The table lists the calculated band gap and elastic constant C12 of 7 crystals of two elements. All values were obtained with r2SCAN+SOC in VASP.

| crystal | structure | band gap (eV) | C12 (GPa) |
|---|---|---|---|
| YPt3 | Cu3Au type | 0.00 | 147.44 |
| YPb3 | Cu3Au type | 0.00 | 50.53 |
| ScIn3 | Cu3Au type | 0.00 | 45.33 |
| ScAl3 | Cu3Au type | 0.00 | 44.35 |
| Ge3As4 | P-43m | 0.37 | 38.24 |
| Mg2Si | antifluorite | 0.43 | 23.83 |
| Si3As4 | P-43m | 0.66 | 44.12 |

In general, a larger band gap is accompanied by a lower elastic constant C12. An exception to this trend is Si3As4: its band gap is larger than that of Ge3As4 (0.66 eV vs 0.37 eV), yet its elastic constant C12 is higher (44.12 GPa vs 38.24 GPa). Of the crystals listed, YPt3 has the highest elastic constant C12 (147.44 GPa) and Mg2Si the lowest elastic constant C12 (23.83 GPa).